Effective electron mass, effective hole mass and band gap for a set of crystals of four elements

Calculated effective electron mass, effective hole mass and band gap are given for 11 crystals of four elements, using PBE as implemented in GPAW 26.7.0. Crystal structures were relaxed beforehand with PBEsol. No calculation enters the mean atomic mass, which is fixed by the formula.

| crystal | electron mass (mₑ) | hole mass (mₑ) | band gap (eV) | mean atomic mass (u) |
|---|---|---|---|---|
| HgPb3SeS3 (Pm) | 0.394 | 0.30 | 0.299 | 125 |
| TaCu3As2I2 (Cc) | 1.294 | 0.57 | 0.456 | 97 |
| AlGaCu2Se4 (I-4) | 0.079 | 0.22 | 0.546 | 67 |
| InCd2AgS4 (Pmn2_1) | 0.110 | 0.32 | 0.797 | 72 |
| Sc3Ga2InN6 (P2/m) | 0.334 | 0.60 | 1.214 | 39 |
| Al7GaAs6P2 (Imm2) | 0.207 | 0.25 | 1.256 | 48 |
| LiAl4Ag3O8 (C2) | 0.440 | 4.21 | 1.336 | 35 |
| GaInBi2O6 (P-6m2) | 0.393 | 1.35 | 1.339 | 70 |
| Na5InSe2S2 (P2_1) | 0.246 | 0.59 | 1.796 | 45 |
| Al2TlAgF8 (I4/mmm) | 1.527 | 1.22 | 3.045 | 43 |
| LaYAl2O6 (Fm-3m) | 0.501 | 0.80 | 3.152 | 38 |

Effective hole masses range from 0.22 mₑ for AlGaCu2Se4 to 4.21 mₑ for LiAl4Ag3O8. Crystals with a larger effective hole mass tend to have a larger band gap as well. Compared with Al7GaAs6P2, TaCu3As2I2 has a larger effective hole mass (0.57 mₑ versus 0.25 mₑ) and yet a smaller band gap (0.456 eV versus 1.256 eV).

Compared with measurements, PBE usually gives band gaps that are too small.